## Point defects in crystals that contain gallium: maximum shift of a host atom and outward shift of the neighbours

Listed here are 12 point defects in crystals that contain gallium together with their maximum shift of a host atom and outward shift of the neighbours. The values come from PBE calculations run in VASP 6.6.1.

```
crystal      crystal structure                                               defect  max. shift of a host atom (Å)  mean outward shift of neighbours (Å)
Ga3In3Sb4P2               C222            P vacancy (site 1 of 2), cell of 23 atoms                          0.820                                  0.20
Al5GaN6                   P31m     Ga-on-N antisite (site 1 of 3), cell of 36 atoms                          0.565                                  0.35
GaAlP2                    P3m1  P vacancy (next to 3 Al and 1 Ga), cell of 31 atoms                          0.400                                 -0.12
AlGa2SbAs2                  Cm           Ga vacancy (site 2 of 4), cell of 23 atoms                          0.379                                 -0.22
Ga2AsP                     R3m  Ga vacancy (next to 3 As and 1 P), cell of 27 atoms                          0.330                                 -0.27
GaIn3As4                 P-43m                         In vacancy, cell of 31 atoms                          0.329                                 -0.31
Ga2AsN                   P-4m2                  Ga-on-As antisite, cell of 32 atoms                          0.287                                  0.08
Al2Ga3InP6                P3m1            P vacancy (site 4 of 6), cell of 35 atoms                          0.266                                 -0.18
MgGa2O4                 spinel                         Ga vacancy, cell of 27 atoms                          0.241                                  0.21
YSc4GaN6                  P2/m     Y-on-Sc antisite (site 1 of 2), cell of 24 atoms                          0.166                                  0.07
ScGaInN3                  P3m1                  In-on-Ga antisite, cell of 24 atoms                          0.147                                  0.14
Ga2InN3                   P3m1            N vacancy (site 2 of 6), cell of 35 atoms                          0.106                                  0.00
```

- Of all entries, the N vacancy in Ga2InN3 shows the smallest maximum shift of a host atom, 0.106 Å, while the P vacancy in Ga3In3Sb4P2 shows the largest, 0.820 Å.
- No clear trend links the outward shift of the neighbours to the maximum shift of a host atom in the data shown.
- The mean maximum shift of a host atom is 0.454 Å among the 4 crystals that contain phosphorus and 0.277 Å among those that do not.